Each of the 20 point defects in crystals that contain phosphorus in the table was calculated with PBE using VASP, and the columns give their change in volume per atom and distance to the site's neighbours.

```
crystal,crystal structure,defect,change in volume (%),mean distance to neighbours (Å)
Al3PN2,P3m1,8.33% C,-0.10,1.97
Ga5AsP2N2,R3m,20% Mg,-0.37,2.03
AlGa3P4,P-4m2,"C-doped, cell of 32 atoms",-3.03,2.05
Ga6SbAs2P3,P3m1,"C-doped, cell of 36 atoms",-4.05,2.05
Al3GaPN3,P3m1,8.33% Zn,0.16,2.07
Ga3As2P,P3m1,"Be-doped, cell of 24 atoms",-2.68,2.26
AlGa2B2P5,R3m,"Si-doped, cell of 30 atoms",0.14,2.33
MgSnP2,P3m1,"O-doped, cell of 36 atoms",-2.56,2.36
Ga5In2P7,R3m,20% Zn,-0.59,2.40
AlIn4P5,R3m,"Ti-doped, cell of 30 atoms",-1.01,2.43
In2AsP,R3m,"Zn-doped, cell of 28 atoms",-2.37,2.46
GaP,I-4m2,"As-doped, +2.4% biaxial strain in the (001) plane, cell of 32 atoms",0.53,2.48
TaNbP2,Cm,16.7% Mo,-0.88,2.51
InP,zinc blende,12.5% Sn,1.99,2.62
Al3Ga3As5P,P3m1,6.67% Sn,1.51,2.62
In4SbP3,P-43m,"As-doped, cell of 32 atoms",0.75,2.69
Al2AsP,Pm,"Te-doped, cell of 24 atoms",1.48,2.70
In2SbP,P-4m2,6.25% Sn,0.69,2.75
AlGaIn2P4,R3m,6.25% Te,2.81,2.79
Li4Zn4As3P,P-43m,"Te-doped, cell of 24 atoms",4.97,2.82
```

The largest change in volume per atom in the table belongs to Te-doped Li4Zn4As3P (4.97 %), the smallest to C-doped Ga6SbAs2P3 (-4.05 %). As a rule, though not always, a crystal with a larger distance to the site's neighbours also has a larger change in volume per atom. O-doped MgSnP2 and Al3PN2 with 8.33% C go against this trend. O-doped MgSnP2 has the larger distance to the site's neighbours of the two (2.36 Å against 1.97 Å), yet its change in volume per atom, -2.56 %, is smaller than that of Al3PN2 with 8.33% C, -0.10 %. With 2.03 Å and 2.05 Å, Ga5AsP2N2 with 20% Mg and C-doped Ga6SbAs2P3 are close in distance to the site's neighbours, yet their change in volume per atom is -0.37 % and -4.05 % respectively.